For 17 crystals of three elements, the table gives the density and volume per atom as calculated with PBE+U in VASP. Mean atomic masses come straight from the formula, not from the calculations.

| crystal | density (g/cm³) | volume per atom (Å³) | mean atomic mass (u) |
|---|---|---|---|
| GePb2O6 (C222) | 4.62 | 23.3 | 64.78 |
| BaPd2As2 (P4/mmm) | 7.38 | 22.5 | 100.00 |
| Hf2GeO6 (C222) | 4.33 | 22.4 | 58.40 |
| KPd2As2 (P4/mmm) | 6.33 | 21.1 | 80.36 |
| YInCu2 (Heusler) | 7.44 | 18.4 | 82.70 |
| VFeSb (half-Heusler) | 7.82 | 16.2 | 76.18 |
| NaYO2 (R-3m) | 4.23 | 14.1 | 35.97 |
| BaTaO3 (cubic perovskite) | 8.70 | 14.0 | 73.26 |
| RbNiF3 (cubic perovskite) | 4.79 | 14.0 | 40.23 |
| BaTiO3 (Pm) | 5.80 | 13.4 | 46.64 |
| Ti4TeO3 (P-6m2) | 5.92 | 12.9 | 45.88 |
| ZrHf3O8 (Pm-3m) | 9.54 | 10.9 | 62.89 |
| Hf3NbO8 (Pm-3m) | 9.71 | 10.8 | 63.03 |
| NaCrO2 (R-3m) | 4.14 | 10.7 | 26.75 |
| SnSiO4 (Pmn2_1) | 5.70 | 10.2 | 35.13 |
| CrGaO3 (R3c) | 5.53 | 10.2 | 33.94 |
| TiSiO4 (Pmn2_1) | 4.07 | 9.5 | 23.32 |

A higher mean atomic mass mostly goes with a higher density in this table. Against this tendency, GePb2O6 has a higher mean atomic mass than Ti4TeO3 (64.78 u against 45.88 u) and still a lower density (4.62 g/cm³ against 5.92 g/cm³). In this pair the less dense crystal is GePb2O6, despite its heavier atoms. Each atom takes up more room (23.3 Å³ against 12.9 Å³ for Ti4TeO3), and because density is mean atomic mass divided by volume per atom, that explains the result. A second exception involves BaPd2As2 and Hf3NbO8. BaPd2As2 has the higher mean atomic mass (100.00 u against 63.03 u), yet its density of 7.38 g/cm³ is lower than the 9.71 g/cm³ found for Hf3NbO8. The volume per atom of BaPd2As2 is 22.5 Å³, compared with 10.8 Å³ for Hf3NbO8. That is why BaPd2As2 ends up less dense even with its heavier atoms, because density is mean atomic mass divided by volume per atom. Grouping the crystals helps here: the 3 that contain hafnium have a mean density of 7.86 g/cm³, the rest a mean of 5.89 g/cm³. Looking at the density column, the highest value belongs to Hf3NbO8 (9.71 g/cm³) and the lowest to TiSiO4 (4.07 g/cm³).